# Table of volume per atom and density for crystals of space group Imm2

The table lists the volume per atom and density of 9 crystals of space group Imm2, calculated with MACE-MPA-0+D3(BJ) in MACE. Mean atomic masses are given by the formula of each crystal and are not calculated results.

| crystal | mean atomic mass (u) | volume per atom (Å³) | density (g/cm³) |
|---|---|---|---|
| Ge2N2O | 38 | 13.683 | 4.59 |
| HfTi2GeO8 | 40 | 10.764 | 6.10 |
| Al2InP3 | 44 | 21.964 | 3.30 |
| Ga2BiN3 | 65 | 13.832 | 7.81 |
| Al2InAs3 | 66 | 24.444 | 4.46 |
| W3MoS8 | 75 | 17.957 | 6.97 |
| Al2InSb3 | 89 | 30.628 | 4.83 |
| Zn3CdHgSe5 | 90 | 25.204 | 5.96 |
| W3MoSe8 | 107 | 20.602 | 8.59 |

On the whole, a higher mean atomic mass goes with a larger volume per atom. W3MoS8 and Al2InP3 go against this tendency: W3MoS8 has the higher mean atomic mass of the two (75 u against 44 u), yet its volume per atom, 17.957 Å³, is smaller than that of Al2InP3, 21.964 Å³. The comparison of W3MoSe8 with Al2InAs3 gives one more exception. The mean atomic mass is higher for W3MoSe8 (107 u) than for Al2InAs3 (66 u), whereas W3MoSe8's volume per atom of 20.602 Å³ is smaller than the 24.444 Å³ found for Al2InAs3.